Calculated density and volume per atom of elemental crystals

The density and volume per atom in this table belong to 8 elemental crystals and result from calculations with SCAN+rVV10 in VASP.

| crystal | structure | density (g/cm³) | volume per atom (Å³) |
|---|---|---|---|
| Rh | hcp | 12.63 | 13.533 |
| Pt | hcp | 21.80 | 14.860 |
| W | bcc | 19.55 | 15.614 |
| Au | fcc | 19.28 | 16.962 |
| P | P4_2/mnm | 2.76 | 18.634 |
| As | Pm-3m | 6.42 | 19.374 |
| As | P4_2/mnm | 6.27 | 19.828 |
| Sn | diamond | 5.66 | 34.842 |

Sn has the largest volume per atom in the table, 34.842 Å³, and Rh has the smallest, 13.533 Å³. Sort the table by density, and the volume per atom mostly decreases along it.

Compare W and Rh: the density is 19.55 g/cm³ for W and 12.63 g/cm³ for Rh, while the volume per atom is 15.614 Å³ and 13.533 Å³. So W has the higher density but a larger volume per atom. Why is W denser than Rh when it has the larger volume per atom? Its atoms weigh 183.8 u on average, while those of Rh weigh 102.9 u, and this more than makes up for the extra volume. As (P4_2/mnm) likewise departs from the pattern when you set it beside P. Its density is higher (6.27 g/cm³ versus 2.76 g/cm³), but its volume per atom is larger, with 19.828 Å³ against 18.634 Å³. As (P4_2/mnm) is denser than P even though its atoms take up more room. The reason is the mean atomic mass, which is 74.9 u for As (P4_2/mnm) and 31.0 u for P.